Here we have 8 crystals that contain germanium, and for each one the table lists the formation energy and maximum zone-centre phonon frequency without LO shift, which we calculated with PBE in VASP 6.6.1.

| crystal | formation energy (eV/atom) | max. phonon at Γ, no LO shift (cm⁻¹) |
|---|---|---|
| ZrGe2Sn (P-4m2) | 0.2387 | 224 |
| SiGe3O8 (C2/m) | -1.8474 | 816 |
| GePbO4 (Cmmm) | -1.1285 | 672 |
| HfSiGe2O8 (Pmmm) | -2.2389 | 857 |
| GeSiO3 (Amm2) | -1.8664 | 891 |
| ZnGeAs2 (I-42d) | -0.1626 | 256 |
| K2Ge2SbP (P3m1) | -0.2494 | 297 |
| Ge3Pb (Cmcm) | 0.1548 | 242 |

If you sort by maximum zone-centre phonon frequency without LO shift, the formation energy mostly goes down, so a higher maximum zone-centre phonon frequency without LO shift tends to come with a lower formation energy. Not every crystal fits, though. GeSiO3 has a maximum zone-centre phonon frequency without LO shift of 891 cm⁻¹ against 857 cm⁻¹ for HfSiGe2O8, but its formation energy, at -1.8664 eV/atom, is higher than the -2.2389 eV/atom of HfSiGe2O8. For the formation energy, the 4 crystals that contain oxygen give a mean of -1.7703 eV/atom, and all the others a mean of -0.0046 eV/atom.